Overview of maximum shift of a host atom, defect formation energy and outward shift of the neighbours in titanium vacancies in crystals that contain tungsten

For 10 titanium vacancies in crystals that contain tungsten, we calculated the maximum shift of a host atom, defect formation energy and outward shift of the neighbours with MACE-MPA-0 in MACE 0.3.16, and the results are collected below.

```
crystal     crystal structure                                                       defect  max. shift of a host atom (Å)  defect formation energy (eV)  mean outward shift of neighbours (Å)
HfTi2WSi8                  Pm                   Ti vacancy (site 1 of 2), cell of 23 atoms                           0.17                          3.00                                 −0.08
TiAl6W                 P4/mmm                                 Ti vacancy, cell of 31 atoms                           0.17                          2.72                                 −0.03
Ti2Al12WMo             I4/mmm                                 Ti vacancy, cell of 31 atoms                           0.17                          2.69                                 −0.03
Ti2NbCo8W                Pmm2  Ti vacancy (next to 12 Co, 2 Nb and 2 Ti), cell of 23 atoms                           0.27                          3.09                                 −0.02
TiWN                     P3m1                                 Ti vacancy, cell of 26 atoms                           0.11                          3.01                                 −0.01
TiAlWC                    R3m                                 Ti vacancy, cell of 27 atoms                           0.06                          3.72                                  0.02
TiTaWC3                  Amm2                   Ti vacancy (site 1 of 2), cell of 23 atoms                           0.13                          5.34                                  0.05
Ti3Al2W3C4              P-3m1                   Ti vacancy (6-fold site), cell of 47 atoms                           0.06                          5.36                                  0.06
Ti2W3CN4                 P3m1                   Ti vacancy (site 1 of 2), cell of 39 atoms                           0.20                          2.42                                  0.06
Ti4Al2WC3                 R3m                   Ti vacancy (site 3 of 4), cell of 39 atoms                           0.07                          4.54                                  0.07
```

Broadly speaking, crystals whose defect formation energy is higher mostly have a smaller maximum shift of a host atom. Comparing the Ti vacancy in Ti2NbCo8W and the Ti vacancy in TiAl6W shows an exception. The defect formation energy is higher for the Ti vacancy in Ti2NbCo8W (3.09 eV) than for the Ti vacancy in TiAl6W (2.72 eV). The maximum shift of a host atom, however, is larger for the Ti vacancy in Ti2NbCo8W (0.27 Å) than for the Ti vacancy in TiAl6W (0.17 Å). The 5 crystals that contain carbon have a mean maximum shift of a host atom of 0.10 Å, compared with 0.18 Å for the rest.

These are neutral defects. Their energies assume that atoms are exchanged with the pure elements.